### Table of elastic constant C13, elastic constant C33, transverse speed of sound and lattice parameter a for crystals of space group I4/m

The table lists elastic constant C13, elastic constant C33, transverse speed of sound and lattice parameter a for 9 crystals of space group I4/m. All values are calculated with EAM in LAMMPS.

```
crystal	C13 (GPa)	C33 (GPa)	transverse speed of sound (km/s)	a (Å)
Co2NiPt12	250.5	355	1.968	6.07
CoNi2Pt12	246.7	349	1.944	6.07
Ni2CuPt12	241.9	342	1.922	6.07
AlPt4	223.9	315	1.847	6.19
TaPt4	206.6	198	1.149	6.24
Pt4W	206.5	244	1.353	6.25
AgW4	185.7	419	2.666	7.22
Pd4W	147.3	177	1.647	6.25
Ag4Mo	91.3	125	1.795	6.46
```

Elastic constant C33 is highest for AgW4 (419 GPa) and lowest for Ag4Mo (125 GPa). Where elastic constant C33 is higher, transverse speed of sound is mostly higher as well.

Against the trend, TaPt4 has a higher elastic constant C33 than Ag4Mo, 198 GPa against 125 GPa, while its transverse speed of sound of 1.149 km/s is lower than the 1.795 km/s of Ag4Mo. 3 crystals contain nickel. Their mean elastic constant C33 is 349 GPa, that of the others 246 GPa.